Surface energy and mean nearest-neighbour distance of films with (0001) faces

Values of surface energy and mean nearest-neighbour distance for 10 films with (0001) faces are given below. They were computed with the unnamed code using PBE.

| crystal | crystal structure | film | surface energy (J/m²) | mean nearest-neighbour distance (Å) |
|---|---|---|---|---|
| Rb3As(0001) | P6_3/mmc | 21.8 Å | 0.2 | 3.598 |
| Sn3Bi2(0001) | P-3m1 | 21.0 Å | 0.2 | 3.140 |
| Te(0001) | P3_221 | 13.9 Å | 0.5 | 2.814 |
| La2O3(0001) | P-3m1 | 12.4 Å | 0.6 | 2.438 |
| TiCoO3(0001) | R-3 | 9.3 Å | 0.7 | 1.899 |
| GaInO3(0001) | R-3 | 14.3 Å | 1.0 | 2.008 |
| TiGe(0001) | P6_3/mmc | 15.2 Å | 1.2 | 2.526 |
| Y2O3(0001) | R-3c | 5.1 Å | 1.3 | 2.112 |
| Ti2O3(0001) | R-3c | 7.0 Å | 1.5 | 1.926 |
| Fe3Co2(0001) | R-3m | 4.1 Å | 2.5 | 2.304 |

Crystals with a higher surface energy tend to have a smaller mean nearest-neighbour distance. Fe3Co2(0001) and TiCoO3(0001) do not follow this tendency. The surface energy of Fe3Co2(0001) is higher (2.5 J/m² vs. 0.7 J/m²), yet its mean nearest-neighbour distance is larger than that of TiCoO3(0001) (2.304 Å vs. 1.899 Å). Mean nearest-neighbour distance: maximum 3.598 Å for Rb3As(0001), minimum 1.899 Å for TiCoO3(0001).